Net spin moment per atom and density of crystals of space group I4mm

For 16 crystals of space group I4mm, the table reports the net spin moment per atom and density, computed at the PBE level in VASP. Calculations of this kind do not show whether all of these crystals can be made. Some of them exist only on paper.

| crystal | net moment per atom (μB) | density (g/cm³) |
|---|---|---|
| Ba2Mn2BiSb3 | 0.0 | 6.362 |
| KNaCoF4 | 0.0 | 3.131 |
| Sr3HfMoO7 | 0.0 | 6.258 |
| Ca3VPO7 | 0.1 | 3.831 |
| HfFeCu6Sb4 | 0.2 | 8.598 |
| CeCo2GeSn | 0.2 | 8.137 |
| Zn2FeRu3Ge2 | 0.3 | 9.628 |
| Sr3FeWO7 | 0.3 | 6.104 |
| Au6Pt6WMo3 | 0.5 | 17.536 |
| CoPdPt | 0.9 | 14.158 |
| SmPtSi3 | 1.1 | 7.914 |
| GdCo2GeSn | 1.4 | 8.639 |
| Fe2Co2Ni3 | 1.5 | 8.668 |
| Fe2Co2Pt3 | 1.5 | 14.465 |
| Fe2Co2Pd3 | 1.5 | 9.833 |
| FeCoPd | 1.6 | 9.453 |

A larger net spin moment per atom goes, for most of the crystals, with a higher density. Fe2Co2Ni3 and Au6Pt6WMo3 run against the tendency: with a net spin moment per atom of 1.5 μB against 0.5 μB, Fe2Co2Ni3 has the larger net spin moment per atom, whereas its density, 8.668 g/cm³ against 17.536 g/cm³, is lower. A second departure from the tendency appears in the comparison of SmPtSi3 with Zn2FeRu3Ge2. Here SmPtSi3 has the larger net spin moment per atom (1.1 μB versus 0.3 μB), whereas its density, 7.914 g/cm³, is lower than the 9.628 g/cm³ computed for Zn2FeRu3Ge2. Of the crystals listed, 3 contain palladium. Their mean net spin moment per atom is 1.3 μB, against 0.5 μB for the remainder.